**Survey of mean nearest-neighbour distance and surface energy in films that contain gallium**

Using MACE with MACE-MPA-0, we computed the mean nearest-neighbour distance and surface energy for a set of 10 films that contain gallium, listed in the table that follows.

```
crystal	crystal structure	film	mean nearest-neighbour distance (Å)	surface energy (J/m²)
Al2GaN3(100)	Cmc2_1	14.1 Å	1.8839	2.07
AlGaO3(0001)	R-3	4.5 Å	1.8227	1.08
AlGa4As5(100)	I-4	13.5 Å	2.4983	0.84
AlGaAu(110)	P4mm	12.9 Å	2.6166	0.58
GaInCu2O4(11-20)	P-3m1	4.7 Å	1.8857	0.83
GaIn4Sb5(100)	I-4m2	7.0 Å	2.7860	0.41
Y2ScGaN4(010)	Cm	8.1 Å	2.0960	1.87
AlGa2Bi3(100)	I-4m2	6.7 Å	2.7666	0.30
ScAl2GaN4(010)	Cm	4.9 Å	1.8719	1.64
GaAs(110)	zinc blende	10.0 Å	2.4679	0.58
```

The mean nearest-neighbour distance and the surface energy pull in opposite directions. A larger mean nearest-neighbour distance usually means a lower surface energy. Compare Al2GaN3(100) with AlGaO3(0001): the mean nearest-neighbour distance is larger for Al2GaN3(100) (1.8839 Å against 1.8227 Å), while the surface energy is higher (2.07 J/m² against 1.08 J/m²).